# Computed band gaps of crystals that contain magnesium

For 7 crystals that contain magnesium, the table gives the band gaps that the unnamed code yields at the B3LYP+D3(BJ) level. The structures come from a prior relaxation with PBE. The formula alone fixes the mean atomic mass, so the calculations do not affect it.

```
crystal	mean atomic mass (u)	band gap (eV)
MgHg5S6 (Cm)	102	1.1
MgCd5S6 (Cm)	65	2.7
MgZn5S6 (Cm)	45	3.7
Mg2WGeO6 (R3)	40	3.2
Mg2TiGeO6 (R3)	27	5.1
Mg2GeSnO6 (R3)	34	5.0
Mg2SiGeO6 (R3)	25	6.6
```

Mg2SiGeO6 shows the largest band gap in the table (6.6 eV), while MgHg5S6 shows the smallest (1.1 eV). A larger band gap tends to go with a lower mean atomic mass in this set. An exception is MgZn5S6, whose band gap of 3.7 eV is larger than that of Mg2WGeO6 (3.2 eV), while its mean atomic mass, 45 u, is higher than that of Mg2WGeO6, 40 u. For the 3 crystals that contain sulfur, the mean band gap is 2.5 eV, while the remaining crystals average 5.0 eV.